### Table of maximum gap near the Fermi level and change in volume per atom for point defects in crystals that contain sulfur

This table gives the maximum gap near the Fermi level and change in volume per atom of 19 point defects in crystals that contain sulfur as calculated with PBE in GPAW 26.7.0.

| crystal | crystal structure | defect | max. gap near the Fermi level (eV) | change in volume (%) |
|---|---|---|---|---|
| Rb2MnS2 | Ibam | 25% Ba | 0.5 | −4.92 |
| InCuGeS4 | I-4 | Pb-doped, cell of 35 atoms | 0.8 | 2.20 |
| Ca2ZrHfS6 | R3 | Se-doped, cell of 30 atoms | 1.5 | 0.82 |
| ZnBeS2 | P3m1 | P-doped, −3% biaxial strain in the (0001) plane, cell of 36 atoms | 2.8 | 0.40 |
| CdS | P6_3mc | 12.5% B | 0.7 | −2.45 |
| NaS2 | I-42d | Se-doped, cell of 24 atoms | 1.9 | 1.23 |
| Cu2ZnSnS4 | I-42m | Al-doped, cell of 32 atoms | 0.3 | 0.63 |
| Zn4Te3S | P-43m | 6.25% Cu | 0.9 | −0.97 |
| Mg3B2S6 | Pnnm | 8.33% Sb | 1.5 | 1.37 |
| In2S3 | R-3c | Pb-doped, cell of 30 atoms | 0.2 | 1.88 |
| Zn6SeS5 | P3m1 | 20% Cl | 0.5 | 5.58 |
| WSBr | F-43m | 25% Te | 0.3 | 2.46 |
| GaCuSeS | I2_12_12_1 | Hg-doped, cell of 32 atoms | 0.3 | 1.52 |
| LiYS2 | R-3m | 14.3% Ti | 1.5 | −2.47 |
| NaLi2AgS2 | P-4m2 | Mg-doped, cell of 24 atoms | 1.2 | 2.95 |
| Pb2TeS | R-3m | Se-doped, −1.5% biaxial strain in the (0001) plane, cell of 28 atoms | 0.3 | 0.50 |
| Ga2CS | P3m1 | Zn-doped, +2% biaxial strain in the (0001) plane, cell of 36 atoms | 0.8 | 0.16 |
| ScCuSO | Pmm2 | 12.5% Zn | 0.3 | 0.53 |
| LiGaS2 | I-42d | As-doped, cell of 32 atoms | 1.7 | 1.35 |

For this set of crystals, knowing the change in volume per atom says little about the maximum gap near the Fermi level. Of all crystals in the table, Zn6SeS5 with 20% Cl has the largest change in volume per atom, at 5.58 %, and Rb2MnS2 with 25% Ba the smallest, at −4.92 %.